## Band gap, ionisation energy and electron affinity calculated for films with (11-20) faces

For 16 films with (11-20) faces, the band gap, ionisation energy and electron affinity were obtained from r2SCAN calculations carried out in GPAW, and the results are compiled below.

| crystal | crystal structure | film | band gap (eV) | ionisation energy (eV) | electron affinity (eV) |
|---|---|---|---|---|---|
| YAlO3(11-20) | R-3c | 10.6 Å | 4.760 | 6.795 | 2.035 |
| SiC(11-20) | wurtzite | 9.2 Å, H-capped | 3.261 | 5.259 | 1.998 |
| Zn2TeS(11-20) | R3m | 4.0 Å | 3.149 | 5.991 | 2.843 |
| MgZn2Se3(11-20) | P3m1 | 4.1 Å | 3.012 | 6.176 | 3.164 |
| Zn3Te2Se(11-20) | P3m1 | 8.5 Å | 2.223 | 5.601 | 3.379 |
| Al2SbP(11-20) | R3m | 4.1 Å | 2.179 | 5.788 | 3.609 |
| ZnCdTeSe(11-20) | R3m | 8.6 Å | 1.914 | 5.742 | 3.829 |
| Cd2TeSe(11-20) | P3m1 | 8.9 Å | 1.909 | 5.849 | 3.940 |
| Cd2TeS(11-20) | R3m | 8.7 Å | 1.802 | 5.803 | 4.001 |
| Al2SbAs(11-20) | P3m1 | 8.4 Å | 1.673 | 5.399 | 3.726 |
| Al2PN(11-20) | P3m1 | 10.5 Å | 1.420 | 5.179 | 3.759 |
| Ge(11-20) | P6_3/mmc | 10.0 Å, H-capped | 1.338 | 4.602 | 3.264 |
| InAlN2(11-20) | P3m1 | 8.3 Å | 1.109 | 5.375 | 4.266 |
| In3AsP2(11-20) | P3m1 | 6.3 Å | 0.855 | 5.327 | 4.472 |
| InBP2(11-20) | R3m | 5.4 Å | 0.237 | 4.301 | 4.064 |
| BaAgAs(11-20) | P6_3/mmc | 6.8 Å | 0.162 | 3.663 | 3.501 |

As a general tendency, crystals whose band gap is larger also have a higher ionisation energy. This tendency is not followed by SiC(11-20) and Cd2TeS(11-20). Although the band gap of SiC(11-20) is larger (3.261 eV against 1.802 eV), its ionisation energy of 5.259 eV is lower than the 5.803 eV of Cd2TeS(11-20). For the 3 crystals that contain arsenic, the ionisation energy averages 4.796 eV, against 5.574 eV for all other entries. The ionisation energies range from 3.663 eV for BaAgAs(11-20) to 6.795 eV for YAlO3(11-20).